For 15 films that contain nitrogen, the ionisation energy and electron affinity were calculated with LAK in VASP 6.6.1 and are given below. Structure relaxation was done separately, with PBE, before these calculations.

```
crystal,crystal structure,film,ionisation energy (eV),electron affinity (eV)
Sn3N4(0001),P6_3/m,8.7 Å,5.911,5.7
Sc3Al2N5(001),–,"11 Å, Al at the surface",5.531,4.7
Si3N4(0001),P6_3/m,4.4 Å,6.015,4.4
B2PN(11-20),R3m,8.7 Å,5.068,4.3
AlB2N3(100),Imm2,4.1 Å,5.723,3.9
ScN(001),rock salt,13.5 Å,3.856,3.3
GaAlN2(11-20),P3m1,9.5 Å,6.080,3.3
Sc3In2N5(001),–,"11 Å, In at the surface",4.008,3.2
Lu2YSc3In3N9(010),–,"7 Å, Lu at the surface",4.269,2.6
Sc2AlN3(001),Immm,9.2 Å,3.616,2.4
YScInN3(010),–,"7 Å, Y at the surface",4.094,2.4
LuSc2N3(010),Immm,4.6 Å,3.390,2.3
MgSiN2(010),Pna2_1,13.0 Å,5.731,2.2
LaYSc2In2N6(110),–,"10 Å, La at the surface",3.031,2.2
Y2Sc3N5(001),–,"11 Å, Y at the surface",2.504,1.9
```

Crystals with a larger electron affinity tend to have a higher ionisation energy as well. The trend does not hold for ScN(001) compared with MgSiN2(010). With an electron affinity of 3.3 eV against 2.2 eV, ScN(001) still has the lower ionisation energy, 3.856 eV against 5.731 eV.